### Calculation results for point defects in crystals that contain magnesium, change in volume per atom and distance to the site's neighbours

UPET 0.3.1 was used with PET-OMat-S+D3(BJ) to calculate the change in volume per atom and distance to the site's neighbours of 11 point defects in crystals that contain magnesium. The table gives the results.

```
crystal     crystal structure                                                              defect  change in volume (%)  mean distance to neighbours (Å)
MgGa2GeN4                 I-4                                          Si-doped, cell of 40 atoms                  -1.3                           1.7776
Mg2ZnCdO4                P4mm                                          Al-doped, cell of 32 atoms                   1.2                           1.9031
MgZn3O4                  P3m1  Li-doped, −2% biaxial strain in the (0001) plane, cell of 32 atoms                  -0.8                           1.9416
MgCdSn2O6                  R3                                           V-doped, cell of 40 atoms                  -1.5                           1.9891
MgZnO2                   P3m1                                                             16.7% N                   0.5                           2.0099
Mg3Zn5O8                   Cm                                          Ag-doped, cell of 32 atoms                   1.8                           2.2371
MgZn2S3                   R3m                                          Ga-doped, cell of 24 atoms                   0.8                           2.3671
MgZnSe2                  P3m1                                                            11.1% Ga                  -0.5                           2.4544
MgZn5Te3S3                 Pm                                          Li-doped, cell of 24 atoms                  -1.0                           2.5109
MgTe                      R3m                                          As-doped, cell of 42 atoms                  -0.8                           2.5177
NaMgSb                 P4/nmm                                          Li-doped, cell of 24 atoms                  -1.5                           3.1560
```

In distance to the site's neighbours, Li-doped NaMgSb leads the table with 3.1560 Å. Si-doped MgGa2GeN4 comes last with 1.7776 Å. Knowing the change in volume per atom of a crystal in this table says little about its distance to the site's neighbours. Of the crystals listed, 5 contain oxygen. Their distance to the site's neighbours averages 2.0162 Å, against 2.4640 Å for the others.